### Calculated elastic constant C33, elastic constant C11 and formation energy of crystals of space group P4/mmm

For 19 crystals of space group P4/mmm, the elastic constant C33, elastic constant C11 and formation energy given below were calculated with r2SCAN using the unnamed plane-wave code.

| crystal | C33 (GPa) | C11 (GPa) | formation energy (eV/atom) |
|---|---|---|---|
| HfVB2 | 451 | 339.56 | -0.34 |
| SrCaSn2O6 | 331 | 328.77 | -2.39 |
| Al3Ag | 174 | 186.36 | 0.00 |
| HfNbCN | 565 | 558.04 | -1.27 |
| GaAlN2 | 410 | 580.43 | -0.78 |
| ZrTaGe2 | 335 | 220.93 | -0.38 |
| ZrAl6W | 272 | 227.20 | -0.34 |
| TiAlN2 | 457 | 592.99 | -1.53 |
| TiNb3 | 197 | 214.88 | 0.04 |
| TiTaAl2 | 219 | 297.70 | -0.37 |
| ScAl2GaSb4 | 90 | 100.18 | -0.19 |
| ZnCdSn2O4 | 186 | 175.63 | -0.90 |
| Cs2TaNbO6 | 365 | 366.18 | -2.55 |
| NiW | 368 | 525.10 | 0.12 |
| Ta3NbC4 | 752 | 611.77 | -0.73 |
| Tl2ICl | 42 | 26.84 | -0.97 |
| Ti2NbAl5 | 229 | 199.52 | -0.43 |
| Al4GaIr5 | 375 | 350.43 | -0.91 |
| Al5AgWMo | 298 | 254.56 | -0.10 |

The highest elastic constant C11, 611.77 GPa, belongs to Ta3NbC4, the lowest, 26.84 GPa, to Tl2ICl. In most cases the elastic constant C11 is higher where the elastic constant C33 is higher. Although the elastic constant C33 of HfVB2 is higher than that of NiW (451 GPa against 368 GPa), its elastic constant C11 is lower (339.56 GPa against 525.10 GPa). The tendency likewise fails for ZrTaGe2 and TiTaAl2, since ZrTaGe2 combines the higher elastic constant C33, 335 GPa against 219 GPa, with a lower elastic constant C11, 220.93 GPa against 297.70 GPa. Some of these crystals exist only on paper, and calculations of this kind cannot show whether all of them can be made.